This table contains 8 films that contain aluminium together with their band gap and electron affinity, each calculated with PBE as implemented in PySCF. The calculations used crystal structures that had been relaxed with PBEsol.

| crystal | crystal structure | film | band gap (eV) | electron affinity (eV) |
|---|---|---|---|---|
| AlIn4AsP4(11-20) | R3m | 6.2 Å | 0.62 | 4.8 |
| ScAlAsP(100) | Pmn2_1 | 6.1 Å | 0.89 | 4.0 |
| AlInSbP(11-20) | R3m | 8.4 Å | 0.90 | 4.0 |
| AlIn2Sb2As(11-20) | P3m1 | 8.9 Å | 0.91 | 3.8 |
| Al3In2As5(100) | I-4m2 | 8.3 Å | 1.03 | 4.0 |
| AlGaPN(11-20) | P3m1 | 5.3 Å | 1.08 | 4.3 |
| Al5Sb3As2(100) | I-4m2 | 4.2 Å | 1.32 | 3.7 |
| Al2CO(11-20) | P-6m2 | 5.2 Å | 1.99 | 2.8 |

In general, the band gap is smaller where the electron affinity is larger. Compared with ScAlAsP(100), AlGaPN(11-20) has a larger electron affinity (4.3 eV against 4.0 eV) and nevertheless a larger band gap (1.08 eV against 0.89 eV). The 4 crystals that contain phosphorus have a mean electron affinity of 4.3 eV, compared with 3.6 eV for the others.